For 14 crystals that contain sulfur, we compute the effective electron mass, effective hole mass and minimum direct gap with LDA, using GPAW, and collect the results in the table below. For the geometry, we rely on a prior relaxation with r2SCAN. The mean atomic mass does not come from the calculations. It follows directly from the chemical formula.

```
crystal            mean atomic mass (u)  electron mass (mₑ)  hole mass (mₑ)  minimum direct gap (eV)
Ag2GeS3 (Cmc2_1)                  64.09               0.100             0.9                      0.5
ZnCdSeS (P3m1)                    72.21               0.083             0.3                      0.5
TiZnCuAgS4 (I-4)                  51.61               1.281             1.6                      0.9
ZnCd3S4 (Pm)                      66.36               0.113             0.3                      1.0
CdPbS2 (P-4m2)                    95.93               0.345             0.8                      1.2
MgCd4S5 (I-4)                     63.42               0.138             0.3                      1.2
RbKS3 (Cmc2_1)                    44.15               0.605             2.7                      1.3
Y2BeP2S (P-6m2)                   46.81               0.590             0.4                      1.3
ZnPb3Se2S2 (Cm)                  113.63               0.335             0.6                      1.3
Li2ScSbS4 (C2/m)                  38.60               0.848             0.6                      1.3
Al4SeC2S (I-4)                    30.37               0.311             0.4                      1.4
Mg3Zn3SeS5 (P3m1)                 42.36               0.186             0.4                      1.6
Li3SbS3 (R-3)                     34.11               1.115             0.9                      2.2
Na2GeS3 (Cmc2_1)                  35.80               0.382             1.3                      2.3
```

The largest effective electron mass we find is that of TiZnCuAgS4, 1.281 mₑ, and the smallest effective electron mass is that of ZnCdSeS, 0.083 mₑ. The effective electron mass and the effective hole mass mostly rise together: a larger effective electron mass usually comes with a larger effective hole mass.

Y2BeP2S does not follow this trend. Its effective electron mass is larger than that of Ag2GeS3 (0.590 mₑ against 0.100 mₑ), but its effective hole mass is smaller (0.4 mₑ against 0.9 mₑ). The 4 crystals that contain cadmium have a mean effective electron mass of 0.170 mₑ, while the others average 0.575 mₑ. The calculations leave open whether each crystal can be made. Some of them are known only on paper.